Calculated values of outward shift of the neighbours and maximum shift of a host atom are given for 11 point defects in crystals that contain platinum. All calculations were carried out in MACE at the MACE-MPA-0 level.

```
crystal      crystal structure                                                defect  mean outward shift of neighbours (Å)  max. shift of a host atom (Å)
FeNi2Pt                   Cmmm                          Fe vacancy, cell of 31 atoms                                  0.00                           0.04
Pt5Rh3                  I4/mmm  Pt vacancy (next to 8 Pt and 4 Rh), cell of 31 atoms                                 -0.06                           0.07
YInPt                    P-62m   Pt vacancy (next to 3 In and 6 Y), cell of 26 atoms                                  0.01                           0.07
ZrTiPt2Sn2                 R3m                   Pt-on-Zr antisite, cell of 24 atoms                                  0.04                           0.08
In6PtGe2O9               Fm-3m            O vacancy (14-fold site), cell of 35 atoms                                  0.00                           0.11
Al2Pt             antifluorite                          Al vacancy, cell of 47 atoms                                 -0.14                           0.14
CaPt3O4                  Pm-3n                          Ca vacancy, cell of 31 atoms                                  0.14                           0.14
YPtSb             half-Heusler                          Pt vacancy, cell of 47 atoms                                 -0.07                           0.18
NiPt3Si4                    Pm            Pt vacancy (site 3 of 3), cell of 31 atoms                                 -0.11                           0.24
PtTeSe                    P3m1                   Se-on-Pt antisite, cell of 27 atoms                                  0.21                           0.26
Ni2Pd3PtSi3               Amm2                   Si-on-Ni antisite, cell of 36 atoms                                  0.18                           0.28
```

No tendency linking the outward shift of the neighbours to the maximum shift of a host atom could be identified from these data. The smallest maximum shift of a host atom was calculated for the Fe vacancy in FeNi2Pt, 0.04 Å, whereas the Si-on-Ni antisite in Ni2Pd3PtSi3 reaches the largest maximum shift of a host atom in the set, 0.28 Å.